Calculated density, mean nearest-neighbour distance and Debye temperature for a set of crystals of space group P6/mmm

For 10 crystals of space group P6/mmm, the density, mean nearest-neighbour distance and Debye temperature given below were computed with MACE at the MACE-MPA-0 level.

| crystal | density (g/cm³) | mean nearest-neighbour distance (Å) | elastic Debye temperature (K) |
|---|---|---|---|
| WO3 | 6.1 | 1.933 | 527 |
| AlB2 | 3.2 | 1.938 | 775 |
| WB2 | 13.0 | 1.968 | 528 |
| YSc3B8 | 4.1 | 2.050 | 954 |
| GaCo3Ge2 | 7.8 | 2.416 | 454 |
| TiCu2 | 7.1 | 2.504 | 371 |
| GaRh3Ge2 | 8.6 | 2.550 | 365 |
| GaIr3Ge2 | 12.8 | 2.572 | 308 |
| BaSrPt10 | 15.4 | 2.788 | 248 |
| Hf | 13.3 | 2.955 | 265 |

Among the crystals considered, YSc3B8 has the highest Debye temperature (954 K), while BaSrPt10 has the lowest (248 K). A larger mean nearest-neighbour distance is, for the most part, accompanied by a lower Debye temperature. One departure from the trend concerns YSc3B8 and WO3: the mean nearest-neighbour distance of YSc3B8 is larger (2.050 Å versus 1.933 Å), yet its Debye temperature (954 K) is higher than that of WO3 (527 K).